Calculated density of states near the Fermi level and volume per atom of crystals of space group Pm-3m

Each row of the table is one of 11 crystals of space group Pm-3m. The columns give the density of states near the Fermi level and volume per atom. All entries were obtained with PBE in GPAW.

```
crystal   DOS within 0.2 eV of the Fermi level (states/eV per atom)  volume per atom (Å³)
Cr3InN                                                        1.163                12.059
PdCu3N                                                        0.112                11.850
ScRh3B                                                        0.676                14.054
Cr3GaN                                                        1.046                11.205
Hf3MoC4                                                       0.360                11.992
Sc3NbN4                                                       0.211                11.080
Cd3PbSe4                                                      0.155                25.080
Si                                                            0.434                16.270
Cr3AlN                                                        1.103                11.210
ZnFe3C                                                        0.731                10.839
Sc3HfN4                                                       0.149                11.469
```

Sorting the crystals by volume per atom does not put them in any clear order of density of states near the Fermi level. Cd3PbSe4 has the largest volume per atom of the table, 25.080 Å³. ZnFe3C has the smallest, 10.839 Å³.